Table of distance to the site's neighbours and substitution energy for manganese-doped crystals

For 8 manganese-doped crystals, the distance to the site's neighbours and substitution energy were calculated at the MACE-MPA-0 level using MACE. The results are collected in the following table.

```
crystal    crystal structure                      defect  mean distance to neighbours (Å)  substitution energy (eV)
ZrTiN2                P4/mmm  Mn-doped, cell of 32 atoms                             2.28                       2.8
Si3Ge3Sn2               P3m1  Mn-doped, cell of 32 atoms                             2.48                       1.1
MoSi2                 I4/mmm  Mn-doped, cell of 27 atoms                             2.58                       0.8
TaW2Si6                 C2/m  Mn-doped, cell of 27 atoms                             2.57                       0.4
Ga5Ni                 I4/mcm  Mn-doped, cell of 24 atoms                             2.57                       0.4
Fe                       bcc  Mn-doped, cell of 32 atoms                             2.49                       0.3
Al5Cu                  P-3m1  Mn-doped, cell of 24 atoms                             2.72                       0.0
AlCu               NiAs type  Mn-doped, cell of 36 atoms                             2.68                      −0.2
```

At one end of the distance to the site's neighbours range stands Mn-doped Al5Cu with 2.72 Å. At the other end stands Mn-doped ZrTiN2 with 2.28 Å. The substitution energy and the distance to the site's neighbours tend to run in opposite directions: where the substitution energy is higher, the distance to the site's neighbours is usually smaller. Compare Mn-doped MoSi2 and Mn-doped Fe: the substitution energy is 0.8 eV for Mn-doped MoSi2 and 0.3 eV for Mn-doped Fe, so Mn-doped MoSi2 has the higher substitution energy. Its distance to the site's neighbours, however, is larger: 2.58 Å against 2.49 Å. All defects are taken as neutral. Their energies are given for exchange of atoms with the pure elements.